We ran PBE in VASP on 8 films that contain zinc. What came out is the surface energy, ionisation energy and electron affinity you see in the table.

\begin{tabular}{lrrrrr}
\hline
crystal & crystal structure & film & surface energy (J/m²) & ionisation energy (eV) & electron affinity (eV) \\
\hline
MgZn2CdTe4(010) & Cm & 4.5 Å & 0.190 & 5.5 & 3.23 \\
ZnTe(10-10) & wurtzite & 7.5 Å & 0.205 & 5.3 & 3.53 \\
ZnHgBiBr(11-20) & P3m1 & 9.4 Å & 0.053 & 4.6 & 4.16 \\
ZnCd2SeS2(11-20) & P3m1 & 8.3 Å & 0.241 & 5.9 & 4.23 \\
ZnCd2Se3(100) & I-4m2 & 8.5 Å & 0.265 & 5.7 & 4.26 \\
ZnSiN2(11-20) & R3m & 9.2 Å & 0.920 & 5.4 & 4.28 \\
MgZn2CdO4(010) & Cm & 8.4 Å & 0.862 & 5.8 & 4.50 \\
InGaZnO4(11-20) & R3m & 5.0 Å & 1.059 & 5.9 & 4.79 \\
\hline
\end{tabular}

The surface energy runs from 0.053 J/m² for ZnHgBiBr(11-20) up to 1.059 J/m² for InGaZnO4(11-20). Now compare the surface energy with the electron affinity. A higher surface energy mostly comes with a larger electron affinity. The trend isn't perfect. Compare MgZn2CdTe4(010) with ZnHgBiBr(11-20). Surface energy: 0.190 J/m² and 0.053 J/m². Electron affinity: 3.23 eV and 4.16 eV. So MgZn2CdTe4(010) has the higher surface energy, but its electron affinity is smaller.